The table below lists the calculated volume per atom and density of 17 crystals of space group P-4m2. All values were obtained with PBE in GPAW.

| crystal | volume per atom (Å³) | density (g/cm³) |
|---|---|---|
| GaInAs2 | 26.6 | 5.21 |
| GeSn2C | 22.5 | 5.94 |
| Li2AlGaGe2 | 18.4 | 3.85 |
| Zr2HfSiS8 | 20.3 | 4.41 |
| YNbO4 | 11.6 | 5.84 |
| Be2SeS | 16.0 | 3.36 |
| SiGeC6 | 8.4 | 4.26 |
| Be2TeS | 18.4 | 4.00 |
| ScNbO4 | 10.8 | 5.18 |
| AlIn3Sb4 | 34.6 | 5.15 |
| LiAgPbN2 | 15.6 | 7.45 |
| CdSnAs2 | 29.3 | 5.40 |
| LaNbO4 | 12.8 | 6.38 |
| SiGe2C | 16.9 | 4.55 |
| Zr3HfO8 | 11.4 | 7.03 |
| ZnSnAs2 | 26.2 | 5.29 |
| HfTiO4 | 10.8 | 7.47 |

No consistent connection between volume per atom and density can be read from these values. A crystal's density is simply the average mass of its atoms divided by the volume each atom occupies. If the mass is given in u and the volume in Å³, a factor of 1.6605 converts the result to g/cm³.